# Table of maximum zone-centre phonon frequency without LO shift, volume per atom and formation energy for crystals of four elements

The table lists 10 crystals of four elements together with their maximum zone-centre phonon frequency without LO shift, volume per atom and formation energy, calculated with PET-MAD-S 1.6 in UPET. The mean atomic mass is determined by the formula alone and requires no calculation.

| crystal | max. phonon at Γ, no LO shift (cm⁻¹) | mean atomic mass (u) | volume per atom (Å³) | formation energy (eV/atom) |
|---|---|---|---|---|
| SiSnPb2Sb4 (I-4) | 177.43 | 131.0 | 28.0 | 0.180 |
| InCuAu2Sn4 (Pmn2_1) | 193.89 | 130.9 | 23.2 | -0.012 |
| Zn3Cd4Te6Se (Cm) | 200.79 | 106.5 | 31.3 | -0.605 |
| Cu2GePbSe4 (I-4) | 232.00 | 90.4 | 25.4 | -0.265 |
| TaW3Si6Ge2 (Cm) | 406.72 | 87.2 | 14.0 | -0.204 |
| Zr2TaNb2N5 (R3m) | 567.55 | 61.9 | 11.4 | -1.457 |
| Ga3AsPN (Cm) | 571.19 | 54.8 | 17.6 | -0.369 |
| ZrHf2TiN2 (Amm2) | 579.18 | 87.3 | 14.7 | -1.380 |
| Hf2NbMoN4 (P-6m2) | 668.94 | 75.2 | 10.8 | -1.359 |
| Na4PBr2N (P3m1) | 1013.23 | 37.1 | 22.7 | -1.019 |

Of all crystals listed, Na4PBr2N has the highest maximum zone-centre phonon frequency without LO shift (1013.23 cm⁻¹) and SiSnPb2Sb4 the lowest (177.43 cm⁻¹). Crystals with a higher maximum zone-centre phonon frequency without LO shift tend to have a lower mean atomic mass.

An exception is ZrHf2TiN2 compared with Zr2TaNb2N5. Although ZrHf2TiN2 has the higher maximum zone-centre phonon frequency without LO shift, 579.18 cm⁻¹ against 567.55 cm⁻¹, its mean atomic mass of 87.3 u is higher than the 61.9 u of Zr2TaNb2N5. Averaged over the 5 crystals that contain nitrogen, the maximum zone-centre phonon frequency without LO shift is 680.02 cm⁻¹, compared with 242.17 cm⁻¹ for the others.